Band gaps of crystals that contain oxygen

With r2SCAN in Quantum ESPRESSO, the band gaps were calculated for 10 crystals that contain oxygen. The table collects the results. These calculations start from structures that had already been relaxed with PBE. The column for mean atomic mass comes straight from the formula of each crystal, not from the calculations.

```
crystal          structure  mean atomic mass (u)  band gap (eV)
TaO2                rutile                    71            0.0
ZrMoO4F2              Pmmm                    36            0.0
MgZn5O6               P3m1                    37            1.5
MgZn5O6               P31m                    37            1.6
SiO2              fluorite                    20            2.1
CaTiO3    cubic perovskite                    27            2.4
KNbO3                 Amm2                    36            2.6
CdAl2O4             spinel                    33            3.1
Al2O3               I4/mmm                    20            4.9
SiO2                C222_1                    20            6.1
```

Across the table, a lower mean atomic mass is mostly found in crystals whose band gap is larger. Against this tendency, CdAl2O4 has a larger band gap than SiO2 (fluorite) (3.1 eV against 2.1 eV) but a higher mean atomic mass (33 u against 20 u). In the comparison of MgZn5O6 (P31m) with ZrMoO4F2, the tendency breaks down as well. The band gap is larger for MgZn5O6 (P31m) (1.6 eV) than for ZrMoO4F2 (0.0 eV), but the mean atomic mass of MgZn5O6 (P31m), 37 u, is higher than the 36 u found for ZrMoO4F2.